**Table of Fermi velocity and density of states near the Fermi level for crystals of the CsCl type**

For 13 crystals of the CsCl type, the Fermi velocity and density of states near the Fermi level were calculated at the WC level using Elk. The results are collected in the following table. These calculations start from structures relaxed with PBEsol. Note on the columns: the mean atomic mass is obtained from the formula, not from the calculations.

| crystal | mean Fermi velocity (×10⁵ m/s) | mean atomic mass (u) | DOS within 0.2 eV of the Fermi level (states/eV per atom) |
|---|---|---|---|
| NbW | 8.507 | 138.37 | 0.560 |
| CoPt | 2.331 | 127.01 | 1.699 |
| ScPt | 7.650 | 120.02 | 0.587 |
| LaZn | 4.424 | 102.14 | 1.006 |
| NbMo | 8.688 | 94.43 | 0.562 |
| InCu | 10.984 | 89.18 | 0.398 |
| NbV | 4.183 | 71.92 | 1.787 |
| TiNb | 3.930 | 70.39 | 1.954 |
| GaCo | 2.759 | 64.33 | 0.596 |
| ScCu | 4.797 | 54.25 | 0.682 |
| TiNi | 3.470 | 53.28 | 1.367 |
| AlCu | 8.577 | 45.26 | 0.319 |
| AlNi | 7.038 | 42.84 | 0.412 |

Of all entries, InCu has the highest Fermi velocity (10.984 ×10⁵ m/s) and CoPt the lowest (2.331 ×10⁵ m/s). A higher density of states near the Fermi level mostly goes with a lower Fermi velocity in this table. The trend does not hold for every pair. NbV has the higher density of states near the Fermi level (1.787 states/eV per atom against 0.596 states/eV per atom), yet its Fermi velocity is higher than that of GaCo (4.183 ×10⁵ m/s against 2.759 ×10⁵ m/s). Another counterexample follows from the values for NbMo and AlNi. The density of states near the Fermi level is 0.562 states/eV per atom for NbMo and 0.412 states/eV per atom for AlNi, and the Fermi velocity is 8.688 ×10⁵ m/s for NbMo and 7.038 ×10⁵ m/s for AlNi, so NbMo has the higher density of states near the Fermi level but its Fermi velocity is higher. The density of states near the Fermi level hardly separates ScPt (0.587 states/eV per atom) from GaCo (0.596 states/eV per atom). The Fermi velocity does: 7.650 ×10⁵ m/s against 2.759 ×10⁵ m/s.